The values in the table below are the surface energy, work function, mean nearest-neighbour distance and density of states near the Fermi level of 11 films with (100) faces, calculated with PBE using GPAW 26.7.0.

| crystal | crystal structure | film | surface energy (J/m²) | work function (eV) | mean nearest-neighbour distance (Å) | DOS within 0.2 eV of the Fermi level (states/eV per atom) |
|---|---|---|---|---|---|---|
| VO2(100) | rutile | 9.2 Å | 0.47 | 5.8 | 1.846 | 0.41 |
| TaNbN(100) | P4/nmm | 7.9 Å | 2.38 | 3.6 | 2.131 | 0.73 |
| NbVAsP(100) | Imm2 | 10.0 Å | 2.30 | 4.6 | 2.440 | 0.82 |
| MnCrB8(100) | C2/m | 10.8 Å | 3.73 | 5.3 | 1.783 | 0.20 |
| Pt2SiGe(100) | Pmn2_1 | 7.3 Å | 1.24 | 4.8 | 2.426 | 0.44 |
| BaPd2As2(100) | I4/mmm | 4.5 Å | 0.56 | 3.4 | 2.632 | 0.53 |
| TiTaSi2(100) | Cmmm | 10.7 Å | 1.96 | 4.1 | 2.580 | 0.66 |
| TiVO4(100) | I-4m2 | 3.8 Å | 0.40 | 4.8 | 1.820 | 0.57 |
| ZnCu2(100) | C2/m | 3.9 Å | 1.25 | 4.0 | 2.501 | 0.33 |
| MoAs(100) | Pnma | 6.1 Å | 1.94 | 4.7 | 2.553 | 0.81 |
| ScCu3(100) | I4/mmm | 3.9 Å | 1.29 | 3.4 | 2.561 | 0.77 |

Of all the crystals in the table, MnCrB8(100) has the highest surface energy, at 3.73 J/m², while TiVO4(100) has the lowest, at 0.40 J/m². The surface energy and the density of states near the Fermi level do not seem to be connected in any obvious way here.